Listed are 10 films that contain niobium with their density of states near the Fermi level and mean nearest-neighbour distance, as calculated with PBEsol in the unnamed plane-wave code.

```
crystal         crystal structure                   film  DOS within 0.2 eV of the Fermi level (states/eV per atom)  mean nearest-neighbour distance (Å)
Nb2Ni(100)                 I4/mcm                 12.3 Å                                                      1.170                               2.5237
NbS(11-20)              NiAs type                  9.8 Å                                                      0.752                               2.4360
NbVSi4(0001)                    –  9 Å, V at the surface                                                      0.745                               2.4776
NbW8(100)                  I4/mmm                  9.5 Å                                                      0.715                               2.6420
TaNb3C4(11-20)               R-3m                  4.7 Å                                                      0.590                               2.1603
TaNb2N3(11-20)              P-6m2                  8.8 Å                                                      0.541                               2.1382
Nb3S4(0001)                P6_3/m                  6.7 Å                                                      0.532                               2.3835
Ta2NbN3(10-10)              P-62c                  9.0 Å                                                      0.522                               2.0262
Hf2TiNbC4(010)               C2/m                  4.8 Å                                                      0.477                               2.1669
TaNbC2(010)                  R-3m                  9.4 Å                                                      0.387                               2.1549
```

The highest density of states near the Fermi level is found for Nb2Ni(100) and the lowest density of states near the Fermi level for TaNbC2(010), at 1.170 states/eV per atom and 0.387 states/eV per atom. Crystals with a larger mean nearest-neighbour distance mostly have a higher density of states near the Fermi level. Against this tendency, Hf2TiNbC4(010) has a larger mean nearest-neighbour distance than TaNb2N3(11-20) (2.1669 Å against 2.1382 Å) and still a lower density of states near the Fermi level (0.477 states/eV per atom against 0.541 states/eV per atom). The tendency also fails for NbW8(100) and NbS(11-20). With mean nearest-neighbour distance values of 2.6420 Å and 2.4360 Å, NbW8(100) has the larger mean nearest-neighbour distance, yet its density of states near the Fermi level, 0.715 states/eV per atom, is lower than that of NbS(11-20), 0.752 states/eV per atom. Separating the 3 crystals that contain carbon gives a mean density of states near the Fermi level of 0.485 states/eV per atom for them and 0.711 states/eV per atom for the rest.